**Calculated maximum zone-centre phonon frequency without LO shift, elastic constant C11, elastic constant C13 and bulk modulus of crystals of space group P4mm that contain platinum**

For 11 crystals of space group P4mm that contain platinum we compute the maximum zone-centre phonon frequency without LO shift, elastic constant C11, elastic constant C13 and bulk modulus with PET-OMat-S in UPET. The table gives the values.

```
crystal     max. phonon at Γ, no LO shift (cm⁻¹)  C11 (GPa)  C13 (GPa)  bulk modulus (GPa)
MnFeNi9Pt                                    278     256.07      148.7                 185
FeNiPtMo                                     244     400.59      177.8                 220
Al3PtRhRu                                    382     285.54      120.8                 190
Fe6Co6NiPt                                   277     209.91      159.6                 173
CrFeNiPt                                     269     363.59      144.2                 189
Al3CoAgPt                                    350     151.98      116.0                 133
TaAlCoPt                                     343     338.34      152.4                 205
MnFe6PdPt2                                   268     267.93      151.0                 173
Al2Ni2PtRu                                   335     260.88      178.0                 189
Al3AgPtRh                                    332     160.60      118.9                 138
Co3Ni3Pt2                                    239     246.06      117.3                 161
```

Crystals with a higher bulk modulus mostly have a higher elastic constant C11 as well. A case that does not fit is the comparison of MnFeNi9Pt (bulk modulus 185 GPa, elastic constant C11 256.07 GPa) with MnFe6PdPt2 (bulk modulus 173 GPa, elastic constant C11 267.93 GPa), where the higher bulk modulus is accompanied by a lower elastic constant C11. The bulk modulus is highest for FeNiPtMo, at 220 GPa, and lowest for Al3CoAgPt, at 133 GPa.